Calculated elastic constant C44, transverse speed of sound, formation energy and Poisson's ratio of crystals of space group Pm-3

This section reports the elastic constant C44, transverse speed of sound, formation energy and Poisson's ratio of 7 crystals of space group Pm-3. The values were calculated with UPET, using PET-OMAD-S.

```
crystal  C44 (GPa)  transverse speed of sound (km/s)  formation energy (eV/atom)  Poisson's ratio
GaMo6P         105                               3.6                      -0.243             0.28
GaMo6Bi         90                               3.1                       0.130             0.29
AlPtW6          99                               2.7                      -0.067             0.29
GaMo6As        103                               3.5                      -0.160             0.28
Ta6AlSb         62                               2.3                      -0.152             0.31
GaMo6Sb        103                               3.5                      -0.082             0.27
V6SiAs          89                               3.8                      -0.515             0.28
```

- The lowest formation energy was calculated for V6SiAs, -0.515 eV/atom, whereas GaMo6Bi reaches the highest formation energy in the set, 0.130 eV/atom.
- When the crystals are compared in pairs, the one with the higher transverse speed of sound usually has the lower formation energy.
- A counterexample is GaMo6Bi, whose transverse speed of sound (3.1 km/s) is higher than that of Ta6AlSb (2.3 km/s) but whose formation energy (0.130 eV/atom) is higher than the value for Ta6AlSb (-0.152 eV/atom).